# Crystals that contain germanium: formation energies

The table lists formation energies for 8 crystals that contain germanium, calculated with r2SCAN in GPAW 26.7.0. Mean atomic masses follow from the formulas, not from the calculations.

```
crystal,formation energy (eV/atom),mean atomic mass (u)
ZrGeO4 (I4_1/a),-2.80,37.98
GeO2 (P3_221),-1.73,34.88
MgZn3Si2Ge2N8 (P1),-0.73,33.37
Ni2Pd4Ge3 (Amm2),-0.43,84.55
NiPdSiGe (Pmc2_1),-0.39,66.46
Ge2SnTe2Se (P-3m1),-0.11,99.69
Si2Ge3Sn (Pmn2_1),0.05,65.46
Ge3SnPb3C (Cm),0.49,121.28
```

Formation energy and mean atomic mass tend to rise together. The trend does not hold for MgZn3Si2Ge2N8 and ZrGeO4. MgZn3Si2Ge2N8 has the higher formation energy, −0.73 eV/atom against −2.80 eV/atom, but its mean atomic mass is lower, 33.37 u against 37.98 u. Of all entries, Ge3SnPb3C has the highest formation energy and ZrGeO4 the lowest formation energy, at 0.49 eV/atom and −2.80 eV/atom. The mean formation energy is 0.14 eV/atom among the 3 crystals that contain tin and −1.22 eV/atom among the others.